We calculated the mean nearest-neighbour distance and work function of 14 films that contain copper with PBE in VASP. The results are collected in the table below.

\begin{tabular}{lrrrr}
\hline
crystal & crystal structure & film & mean nearest-neighbour distance (Å) & work function (eV) \\
\hline
Al3Cu2(0001) & – & 12 Å, Cu at the surface & 2.6058 & 4.601 \\
LaCu2Sn2(100) & P4/nmm & 4.5 Å & 2.7255 & 4.024 \\
CuAuSn8(010) & C222 & 11.7 Å & 2.7870 & 4.008 \\
Al2Cu(100) & C2/m & 6.7 Å & 2.6480 & 4.209 \\
NiCu5(001) & P2/m & 12.5 Å & 2.5254 & 4.793 \\
Cu3Ag2Au3Sb4(10-10) & – & 11 Å, Ag at the surface & 2.6573 & 4.470 \\
ScCu(110) & CsCl type & 18.5 Å & 2.7429 & 3.545 \\
Ni2Cu(11-20) & CdI2 type & 6.3 Å & 2.4173 & 4.517 \\
CuRh(11-20) & WC type & 8.0 Å & 2.5302 & 4.465 \\
CuO(101) & P4\_2/mmc & 10.2 Å & 1.9011 & 5.453 \\
Cu3AuSn4(10-10) & P-3m1 & 3.7 Å & 2.6141 & 4.306 \\
NiCu3(110) & Pmmm & 8.3 Å & 2.5009 & 4.853 \\
Li2Zn3CuN3(110) & – & 10 Å, Cu at the surface & 2.0027 & 4.587 \\
Cu4SeO3(101) & – & 10 Å, Se at the surface & 1.9824 & 4.955 \\
\hline
\end{tabular}

The mean nearest-neighbour distance is largest for CuAuSn8(010), at 2.7870 Å, and smallest for CuO(101), at 1.9011 Å. In general, the work function is smaller where the mean nearest-neighbour distance is larger, although there are exceptions.

The tendency does not hold for Al3Cu2(0001) and Ni2Cu(11-20). For Al3Cu2(0001), the mean nearest-neighbour distance is 2.6058 Å and the work function is 4.601 eV. For Ni2Cu(11-20), they are 2.4173 Å and 4.517 eV. So Al3Cu2(0001) has the larger mean nearest-neighbour distance but the larger work function. Likewise, NiCu5(001) does not follow the tendency when set against Li2Zn3CuN3(110). With 2.5254 Å, NiCu5(001) has the larger mean nearest-neighbour distance, while Li2Zn3CuN3(110) has 2.0027 Å. The work function of NiCu5(001), however, is larger: 4.793 eV, where Li2Zn3CuN3(110) has 4.587 eV.